This entry collects distance to the site's neighbours, change in volume per atom and substitution energy for 13 point defects in crystals that contain barium. None of the values is measured: I calculated all of them in the unnamed plane-wave code with r2SCAN.

| crystal | crystal structure | defect | mean distance to neighbours (Å) | change in volume (%) | substitution energy (eV) |
|---|---|---|---|---|---|
| Ba2CuHgS4 | P4/mmm | As-doped, cell of 32 atoms | 2.431 | -0.571 | 2.2 |
| BaIn2O4 | P2_1/m | Tl-doped, cell of 28 atoms | 2.298 | 1.107 | 2.6 |
| BaSrZr2O6 | I-42m | Nb-doped, cell of 40 atoms | 2.040 | -0.698 | 2.9 |
| BaZrO3 | I4/mcm | Sc-doped, cell of 30 atoms | 2.113 | -0.118 | 2.7 |
| Ba3Zn2Au2P4 | P-3m1 | Cu-doped, cell of 44 atoms | 2.539 | -0.445 | 0.5 |
| Ba2Nb5O9 | P4/mmm | Ca-doped, cell of 32 atoms | 2.891 | -1.135 | 0.9 |
| BaTiS4 | C2/c | Zr-doped, cell of 48 atoms | 2.583 | 0.911 | -0.6 |
| Ba2In2O5 | Ima2 | Ge-doped, cell of 36 atoms | 1.985 | -2.519 | 1.0 |
| BaTiO3 | Amm2 | Cd-doped, cell of 40 atoms | 2.206 | 2.469 | 9.9 |
| Ba2TiNbO6 | P4/mmm | F-doped, cell of 30 atoms | 2.225 | 0.817 | -0.3 |
| BaCuSi2P3 | P2_1/m | La-doped, cell of 42 atoms | 3.301 | -2.899 | 0.9 |
| BaZn2P2 | I4/mmm | Se-doped, cell of 25 atoms | 2.650 | 1.091 | -0.3 |
| BaPd2As2 | I4/mmm | K-doped, cell of 25 atoms | 3.515 | -0.459 | 1.8 |

- In this table the distance to the site's neighbours and the change in volume per atom show no clear relation.
- Taking only the 3 crystals that contain titanium, I get a mean change in volume per atom of 1.399 %. For the rest the mean is -0.665 %.
- Of the crystals listed, Cd-doped BaTiO3 has the largest change in volume per atom, 2.469 %, and La-doped BaCuSi2P3 the smallest, -2.899 %.

I treat the defects as neutral and take their energies for atoms exchanged with the pure elements.